Table of formation energy, net spin moment per atom, volume per atom and band gap on the k-point mesh for crystals that contain fluorine

Listed are 10 crystals that contain fluorine with their formation energy, net spin moment per atom, volume per atom and band gap on the k-point mesh, as calculated by PBE+U in VASP 6.6.1. A gap below 0.1 eV counts as zero.

| crystal | formation energy (eV/atom) | net moment per atom (μB) | volume per atom (Å³) | gap on the k-point mesh (eV) |
|---|---|---|---|---|
| Na2MnAlF7 (Imma) | -3.336 | 0.00 | 13.2 | 3.9 |
| HfTlFeF7 (Cmcm) | -3.318 | 0.40 | 15.4 | 4.2 |
| RbHfCoF7 (Cmcm) | -3.442 | 0.30 | 14.8 | 3.3 |
| BaFeCoF7 (C2) | -3.057 | 0.00 | 13.9 | 2.2 |
| Na2CaFeF7 (Ima2) | -3.209 | 0.46 | 15.5 | 4.1 |
| Ca3CoO4F (I4/mcm) | -2.868 | 0.00 | 12.8 | 1.7 |
| SrV2TlF11 (I4/m) | -2.987 | 0.00 | 14.9 | 1.9 |
| CoAuF3 (R-3c) | -1.526 | 0.60 | 13.4 | 0.3 |
| RbVFeF6 (Imma) | -3.027 | 0.00 | 16.6 | 2.2 |
| LiV3O2F6 (P2_1/c) | -3.065 | 0.50 | 11.4 | 1.6 |

The band gap on the k-point mesh and the net spin moment per atom do not appear to be related in any clear way here.